Calculated volume per atom and density for 12 crystals that contain antimony. Method PBE, program VASP 6.6.1.

| crystal | structure | volume per atom (Å³) | density (g/cm³) |
|---|---|---|---|
| CaSbCl | Fmmm | 28.04 | 3.9 |
| HfZnSb | half-Heusler | 24.70 | 8.2 |
| Ca2SbPS6 | Fm-3m | 22.32 | 3.2 |
| Ga2In2SbAs2P | Pmm2 | 27.33 | 5.1 |
| Al3GaSb3P | Amm2 | 27.56 | 4.1 |
| SrCu2Sb2 | P-4m2 | 25.11 | 6.1 |
| Pd12Sn3Sb | Pmm2 | 16.48 | 11.1 |
| In6Sb5As | P-4m2 | 35.31 | 5.4 |
| KHgSb | P6_3/mmc | 36.41 | 5.5 |
| Al2Ga3Sb2As3 | Imm2 | 26.08 | 4.7 |
| Al4Sb2AsP | P1 | 25.95 | 3.7 |
| KHgSb | P-6m2 | 37.08 | 5.4 |

Pd12Sn3Sb has the highest density in the table, 11.1 g/cm³. Ca2SbPS6 has the lowest, 3.2 g/cm³. Density and volume per atom show no consistent trend here. Dividing the mean atomic mass (u) by the volume per atom (Å³) and multiplying by 1.6605 yields the density in g/cm³.